**Computed mean nearest-neighbour distance and density of states near the Fermi level for crystals of space group R3m**

We calculated the mean nearest-neighbour distance and density of states near the Fermi level of 10 crystals of space group R3m with r2SCAN in the unnamed code, and the results are listed below.

| crystal | mean nearest-neighbour distance (Å) | DOS within 0.2 eV of the Fermi level (states/eV per atom) |
|---|---|---|
| CuAgSn | 2.679 | 0.3 |
| HfTa2Nb2Si5 | 2.568 | 0.4 |
| Fe4CoNi3 | 2.494 | 0.9 |
| In5As3N2 | 2.361 | 0.1 |
| Ta2AlC | 2.341 | 0.3 |
| In5P3N2 | 2.326 | 0.1 |
| AlGa4As4N | 2.293 | 0.0 |
| NiS | 2.246 | 0.5 |
| TaNbMoC2 | 2.159 | 0.5 |
| Hf2CO | 2.098 | 0.3 |

We looked for a connection between the mean nearest-neighbour distance and the density of states near the Fermi level in these data, but there is no clear one. Looking down the mean nearest-neighbour distance column, the largest value belongs to CuAgSn (2.679 Å) and the smallest to Hf2CO (2.098 Å).

These results do not show whether each crystal can be made. Some of them exist only on paper so far.